For each of 14 point defects in crystals that contain arsenic, the file records the distance to the site's neighbours and change in volume per atom as calculated with MACE-MPA-0 using MACE 0.3.16.

| crystal | crystal structure | defect | mean distance to neighbours (Å) | change in volume (%) |
|---|---|---|---|---|
| AlGaInAs3 | P3m1 | Cd-doped, cell of 24 atoms | 2.658 | 2.28 |
| GaAlAs2 | R3m | Hg-doped, cell of 28 atoms | 2.647 | 1.97 |
| MgSnAs2 | I-42d | Sb-doped, cell of 32 atoms | 2.775 | 1.52 |
| Al5Sb4As | R3m | Sn-doped, cell of 40 atoms | 2.676 | 0.40 |
| Ga2SbAs | P-4m2 | 6.25% Sn, +2.4% biaxial strain in the (001) plane | 2.639 | 0.08 |
| ZrAs | P6_3/mmc | P-doped, cell of 32 atoms | 2.597 | -0.63 |
| Ga2InAs2P | P3m1 | 12.5% Si | 2.396 | -0.67 |
| ZnSnAsP | Pmm2 | 25% Si | 2.486 | -0.87 |
| Ga2In2SbAs3 | R3m | Fe-doped, cell of 32 atoms | 2.470 | -0.89 |
| SrCu2As2 | P-3m1 | 16.7% S | 2.508 | -1.22 |
| Cu3AsS4 | Pmn2_1 | P-doped, cell of 32 atoms | 2.115 | -1.33 |
| In3SbAs2 | I-4m2 | Si-doped, cell of 30 atoms | 2.579 | -1.98 |
| In3Sb2As | Imm2 | 16.7% Zn | 2.615 | -4.01 |
| TaAs | WC type | 25% C, +1.5% biaxial strain in the (0001) plane | 2.440 | -5.47 |

There is a broad tendency for a larger change in volume per atom to go with a larger distance to the site's neighbours. Ga2InAs2P with 12.5% Si and In3Sb2As with 16.7% Zn go against this tendency. The change in volume per atom of Ga2InAs2P with 12.5% Si is larger (-0.67 % compared with -4.01 %), but its distance to the site's neighbours, at 2.396 Å, is smaller than the 2.615 Å of In3Sb2As with 16.7% Zn. Likewise, Fe-doped Ga2In2SbAs3 has a larger change in volume per atom than Si-doped In3SbAs2 (-0.89 % versus -1.98 %), whilst its distance to the site's neighbours is smaller (2.470 Å versus 2.579 Å). Sb-doped MgSnAs2 has the largest distance to the site's neighbours of all entries, at 2.775 Å. At the other end is P-doped Cu3AsS4, with 2.115 Å.